Computed volume per atom and elastic constant C33 for a set of crystals of four elements

The table contains 7 crystals of four elements. For each crystal it shows the volume per atom and elastic constant C33, calculated with SevenNet-l3i5 in SevenNet.

| crystal | structure | volume per atom (Å³) | C33 (GPa) |
|---|---|---|---|
| Mn3Ni3GeP2 | P-6 | 11.9 | 236.20 |
| AlCo2Ag2Sb | P3m1 | 16.8 | 84.81 |
| Si2GeSnC2 | P3m1 | 15.6 | 163.68 |
| Hf2NbMoN4 | I-4m2 | 11.3 | 546.20 |
| SrZn2CO | P3m1 | 14.9 | 153.92 |
| LiSiBS4 | I-4 | 18.6 | 66.62 |
| TiPbSeO2 | P4mm | 18.3 | 85.24 |

Crystals with a higher elastic constant C33 mostly have a smaller volume per atom. This is a tendency, not a strict rule. Compare Si2GeSnC2 and SrZn2CO. Si2GeSnC2 has the higher elastic constant C33, 163.68 GPa against 153.92 GPa. Its volume per atom, however, is larger: 15.6 Å³ against 14.9 Å³. The elastic constant C33 is highest for Hf2NbMoN4, at 546.20 GPa, and lowest for LiSiBS4, at 66.62 GPa.